We use GPAW with HSE06@PBE to calculate the band gaps of 11 crystals of space group R3c. The table shows the results. We first relax all structures with PBEsol and then carry out the calculations on them. Unlike the other columns, the mean atomic mass is not a calculated result but follows from the formula.

\begin{tabular}{lrr}
\hline
crystal & mean atomic mass (u) & band gap (eV) \\
\hline
MgSiO3 & 20 & 7.448 \\
Li3SbS3 & 34 & 3.272 \\
Ag3PO3 & 58 & 2.275 \\
HfZnO3 & 58 & 5.440 \\
Ag3AsO3 & 64 & 3.012 \\
AlGaSe3 & 67 & 0.918 \\
Ag3SbO3 & 70 & 2.881 \\
TaAgS3 & 77 & 1.534 \\
Ag3SbS3 & 77 & 1.227 \\
Ag3BiO3 & 83 & 2.728 \\
AlBiSe3 & 95 & 1.515 \\
\hline
\end{tabular}

Crystals with a larger band gap tend to have a lower mean atomic mass. The trend breaks for Ag3BiO3 and AlGaSe3. Although the band gap of Ag3BiO3 is larger (2.728 eV, compared with 0.918 eV for AlGaSe3), the mean atomic mass of Ag3BiO3 is higher (83 u, compared with 67 u).

The same happens with Ag3SbO3 and Ag3PO3. Ag3SbO3 has the larger band gap, at 2.881 eV compared with 2.275 eV for Ag3PO3, but its mean atomic mass is higher, at 70 u against 58 u. The 6 crystals that contain oxygen have a mean band gap of 3.964 eV, while the others average 1.693 eV.